The density of states near the Fermi level, maximum atomic spin moment and surface energy of films that contain manganese

The table below lists the density of states near the Fermi level, maximum atomic spin moment and surface energy of 8 films that contain manganese, all calculated with PBEsol in VASP.

```
crystal,crystal structure,film,DOS within 0.2 eV of the Fermi level (states/eV per atom),max. spin moment of an atom (μB),surface energy (J/m²)
MnAu4(110),I4/m,4.6 Å,0.330,3.937,1.32
MnCdCoSi(110),P4mm,3.9 Å,1.103,3.209,1.72
Mn2As(100),P4/nmm,8.9 Å,0.778,3.047,1.66
Mn2SiGe(100),P2_1,9.1 Å,0.631,2.797,1.87
MnFe5(100),C2/m,3.4 Å,1.437,2.684,3.10
MnFeP2(010),Pmn2_1,5.2 Å,0.915,2.304,2.84
NbMn(010),Cmmm,6.7 Å,1.087,1.944,2.22
V2MnFe(110),P4/mmm,4.0 Å,1.056,0.601,2.92
```

No crystal here goes above the maximum atomic spin moment of MnAu4(110), which is 3.937 μB, or below that of V2MnFe(110), which is 0.601 μB. A higher surface energy mostly goes with a smaller maximum atomic spin moment in this table, although the trend is not strict. Not every crystal fits, though. MnFe5(100) has a higher surface energy than NbMn(010) (3.10 J/m² against 2.22 J/m²), yet a larger maximum atomic spin moment (2.684 μB against 1.944 μB). If we split the table, the 3 crystals that contain iron come to a mean maximum atomic spin moment of 1.863 μB, against 2.987 μB for all others.